**Data set on crystals of two elements: volume per atom and density**

The table below lists the volume per atom and density of 18 crystals of two elements, as calculated with SevenNet-l3i5 in SevenNet. No calculation is involved in the mean atomic mass, which is determined by the formula.

```
crystal	volume per atom (Å³)	mean atomic mass (u)	density (g/cm³)
PtPb2 (P31m)	27.203	203.2	12.40
AgPt3 (Cu3Au type)	16.097	173.3	17.88
LuY (WC type)	31.235	131.9	7.01
PdSe (zinc blende)	22.844	92.7	6.74
Fe3W (Fm-3m)	12.608	87.8	11.57
LaP (rock salt)	27.572	84.9	5.12
YNi (Pnma)	20.251	73.8	6.05
CuSe (rock salt)	16.841	71.3	7.03
Co3Ru (R-3m)	11.899	69.5	9.69
Mo2N (I4_1/amd)	12.231	68.6	9.32
SiGe9 (Imm2)	23.375	68.2	4.84
InN (WC type)	13.704	64.4	7.81
NiCu2 (fluorite)	13.746	61.9	7.48
Li3Hg (Fm-3m)	17.627	55.4	5.21
Si3Sn (Pmn2_1)	24.044	50.7	3.50
NiSi (CsCl type)	11.293	43.4	6.38
Sc2O3 (P-3m1)	11.302	27.6	4.05
ScH2 (fluorite)	9.091	15.7	2.86
```

The densities range from 2.86 g/cm³ for ScH2 to 17.88 g/cm³ for AgPt3. The mean atomic masses roughly follow the densities, with the higher mean atomic masses found mostly among the crystals of higher density. A counterexample is NiCu2, whose density (7.48 g/cm³) is higher than that of LaP (5.12 g/cm³) but whose mean atomic mass (61.9 u) is lower than the value for LaP (84.9 u). The volume per atom is 27.572 Å³ for LaP and 13.746 Å³ for NiCu2. This difference accounts for the lower density of LaP, even though its atoms are heavier.